### Computed band gaps of crystals of 5 elements

The following table collects the calculated band gaps of 15 crystals of 5 elements. The calculations were carried out in Quantum ESPRESSO at the PBEsol level. The crystal structures had previously been relaxed with PBE. No calculation enters the mean atomic mass, which is given by the formula of each crystal.

```
crystal,band gap (eV),mean atomic mass (u)
TiSi2GeN4O2 (P1),2.54,26
Mg4SiGe2SnN8 (P1),2.41,31
Li4TaNb3Ge4O20 (Pm),3.48,34
ScAlGaInN4 (P1),1.73,39
KNa3Ta2Nb2O12 (P-4m2),1.84,42
K3NaTa2Nb2O12 (P-4m2),1.77,44
BaSr2Ti2SnO9 (P3m1),2.44,45
TaNbSbAsO10 (Amm2),2.40,45
Ti2TaMoCN3 (P3m1),0.00,53
CaLiLaHf3O9 (P3m1),3.59,58
ZnBe2Cd3Se5S (P3m1),0.57,71
Sr2Pd4SbAs2P (P4mm),0.00,90
Zn3Hg3TeSe3S2 (P31m),0.00,102
Ba3Sr3Pb2SO (I-42m),0.00,114
FeCoNi2PdPt3 (Pmm2),0.00,115
```

Crystals with a higher mean atomic mass tend to have a smaller band gap. A counterexample is provided by CaLiLaHf3O9 and ScAlGaInN4. The mean atomic mass is 58 u for CaLiLaHf3O9 and 39 u for ScAlGaInN4, so that of CaLiLaHf3O9 is higher. The band gap is 3.59 eV for CaLiLaHf3O9 and 1.73 eV for ScAlGaInN4, so that of CaLiLaHf3O9 is larger. The 3 crystals that contain sulfur have a mean band gap of 0.19 eV. For the remaining crystals the mean is 1.85 eV.